# Crystals of space group Pc: band gap and density

We calculate the band gap and density of 9 crystals of space group Pc. We use PBE+D3(BJ) and run the calculations in VASP. The table below shows the results. Mean atomic mass is a property of the formula. It is not an output of the calculations.

```
crystal    mean atomic mass (u)  band gap (eV)  density (g/cm³)
Ta2PN2F                   73.31           0.00             9.11
Ta2PIN2                   91.30           0.00             7.85
Ta2PBrN2                  83.47           0.00             7.51
Zn2GeSnN4                 47.27           0.71             6.22
As4P3Cl3                  49.90           0.73             3.48
MoSeS                     68.99           0.77             6.19
YInTe2Cl2                 88.30           1.61             4.41
Mg2GeSnN4                 37.00           1.76             4.74
Zn2SiGeN4                 35.94           2.49             5.44
```

Group the crystals. Those that contain tantalum (3 of them) average 0.00 eV in band gap. The remaining ones average 1.34 eV. Crystals with a higher density mostly have a smaller band gap. An exception is Zn2SiGeN4 against As4P3Cl3: Zn2SiGeN4 has the higher density of the two (5.44 g/cm³ against 3.48 g/cm³), yet its band gap of 2.49 eV is larger than that of As4P3Cl3 (0.73 eV).